# Summary of band gaps for crystals of space group Pbam that contain selenium

For 7 crystals of space group Pbam that contain selenium, the band gaps were calculated with PBEsol in VASP. The results are given in the following table. The values of mean atomic mass were taken from the formulas and are not outputs of the calculations.

| crystal | band gap (eV) | mean atomic mass (u) |
|---|---|---|
| V2Se5 | 0.00 | 71 |
| Al2Ga2Bi2Se9 | 0.45 | 88 |
| Ta2Se5 | 0.20 | 108 |
| Ta2Pt3Se8 | 0.51 | 121 |
| Nb2Pd3Se8 | 0.44 | 87 |
| Cs2HgSe2 | 1.86 | 125 |
| Ti9Se2 | 0.00 | 54 |

A tendency is apparent: where the mean atomic mass is higher, the band gap is usually larger as well. This does not hold for Ta2Se5 and Al2Ga2Bi2Se9. The mean atomic mass is 108 u for Ta2Se5 and 88 u for Al2Ga2Bi2Se9, whereas the band gap is 0.20 eV for Ta2Se5 and 0.45 eV for Al2Ga2Bi2Se9, so that the band gap of Ta2Se5 is smaller.